Crystals that contain lithium and their calculated volume per atom and band gap

PBE calculations with the unnamed code were performed for 8 crystals that contain lithium, and the resulting volume per atom and band gap are given in the table. The values of the mean atomic mass are derived from the composition alone and are not results of the calculations.

| crystal | structure | volume per atom (Å³) | band gap (eV) | mean atomic mass (u) |
|---|---|---|---|---|
| LiHg2Si2 | P4/mbm | 19.9 | 0.00 | 93 |
| LiZr4CuS8 | F-43m | 20.7 | 0.00 | 49 |
| Li2HN | R3m | 8.4 | 2.56 | 7 |
| LiTiPbH6 | P4/nmm | 11.7 | 0.00 | 30 |
| LiSbSe2 | Cmme | 23.6 | 0.00 | 72 |
| KLiTa2O6 | R32 | 12.3 | 2.55 | 50 |
| Li2MgAg | Pmmm | 18.1 | 0.00 | 37 |
| SrLi2Nb2O7 | I4/mmm | 12.1 | 1.61 | 33 |

A higher mean atomic mass is generally accompanied by a larger volume per atom, although the trend is not strict. An exception is provided by LiHg2Si2 and LiZr4CuS8: LiHg2Si2 has the higher mean atomic mass (93 u against 49 u), yet its volume per atom is smaller (19.9 Å³ against 20.7 Å³). The largest volume per atom is found for LiSbSe2 (23.6 Å³), the smallest for Li2HN (8.4 Å³).

Calculated with PBE, volumes typically exceed the measured ones a little, so the densities fall slightly short. The synthesisability of these crystals is not addressed by calculations of this type, and a number of them are purely hypothetical.